Below are PET-MAD-S 1.6 values of estimated Vickers hardness, Debye temperature and volume per atom for 6 crystals of four elements, all calculated with UPET. Calculations of this kind do not show whether all of these crystals can be made. Some of them exist only on paper.

```json
[
  {"crystal": "GaIn3Sb3As", "structure": "Amm2", "estimated Vickers hardness (GPa)": 3.4, "elastic Debye temperature (K)": 211, "volume per atom (Å³)": 31.732},
  {"crystal": "In5Sb2As2P", "structure": "R3m", "estimated Vickers hardness (GPa)": 3.5, "elastic Debye temperature (K)": 221, "volume per atom (Å³)": 30.341},
  {"crystal": "In10SbAs6P3", "structure": "P1", "estimated Vickers hardness (GPa)": 3.8, "elastic Debye temperature (K)": 238, "volume per atom (Å³)": 28.157},
  {"crystal": "Al3InSb2P2", "structure": "Fmm2", "estimated Vickers hardness (GPa)": 4.7, "elastic Debye temperature (K)": 314, "volume per atom (Å³)": 25.913},
  {"crystal": "AlGa2As2P", "structure": "Imm2", "estimated Vickers hardness (GPa)": 6.4, "elastic Debye temperature (K)": 368, "volume per atom (Å³)": 21.998},
  {"crystal": "Al3Ga5P4N4", "structure": "P1", "estimated Vickers hardness (GPa)": 11.0, "elastic Debye temperature (K)": 557, "volume per atom (Å³)": 15.133}
]
```

In this set, estimated Vickers hardness and Debye temperature rank the crystals identically. The 3 crystals that contain aluminium have a mean Debye temperature of 413 K, the others one of 223 K. The Debye temperature is highest for Al3Ga5P4N4, at 557 K, and lowest for GaIn3Sb3As, at 211 K.